Listed here are 8 crystals of space group Ama2 together with their formation energy and mean nearest-neighbour distance, which were computed with PBEsol using Quantum ESPRESSO.

| crystal | formation energy (eV/atom) | mean nearest-neighbour distance (Å) |
|---|---|---|
| CuAgHgGeTe4 | −0.0051 | 2.602 |
| CdCu2GeTe4 | −0.0600 | 2.579 |
| CuAgHgGeSe4 | −0.1322 | 2.424 |
| LaZnCo2Ni2 | −0.1462 | 2.495 |
| CuAgHgGeS4 | −0.1958 | 2.305 |
| NbV2Pt | −0.4011 | 2.497 |
| Ta3CN2 | −1.0237 | 2.083 |
| GaCd2AgO4 | −1.0577 | 1.988 |

Of all the crystals in the table, CuAgHgGeTe4 shows the largest mean nearest-neighbour distance (2.602 Å) and GaCd2AgO4 the smallest (1.988 Å). The formation energy and the mean nearest-neighbour distance tend to rise together: where the formation energy is higher, the mean nearest-neighbour distance is mostly larger too. CuAgHgGeSe4 and NbV2Pt go against this: CuAgHgGeSe4 has the higher formation energy of the two (−0.1322 eV/atom against −0.4011 eV/atom), yet its mean nearest-neighbour distance is smaller (2.424 Å against 2.497 Å).